# Table of volume per atom and density for crystals with the rock-salt structure that contain lithium

Using the unnamed code at the PBE level, the volume per atom and density were obtained for 7 crystals with the rock-salt structure that contain lithium. They are listed below. The mean atomic mass is not a calculated result. It follows from the formula.

```
crystal,volume per atom (Å³),mean atomic mass (u),density (g/cm³)
LiI,27.26,66.92,4.08
LiBr,20.92,43.42,3.45
CaLi,33.39,23.51,1.17
KLi,51.35,23.02,0.74
LiCl,17.08,21.20,2.06
LiF,8.42,12.97,2.56
LiH,8.04,3.97,0.82
```

On the whole, the volume per atom is larger where the mean atomic mass is higher. Compare LiI with KLi: the mean atomic mass is 66.92 u and 23.02 u respectively, so LiI has the higher mean atomic mass, yet its volume per atom is smaller (27.26 Å³ against 51.35 Å³).

The extremes of volume per atom are KLi with 51.35 Å³ and LiH with 8.04 Å³. In the series LiF 8.42 Å³, LiCl 17.08 Å³, LiBr 20.92 Å³, LiI 27.26 Å³, only one element changes, going down a group, and the volume per atom rises at each step. Densities from PBE are usually a little low, because the volumes it gives are slightly larger than measured.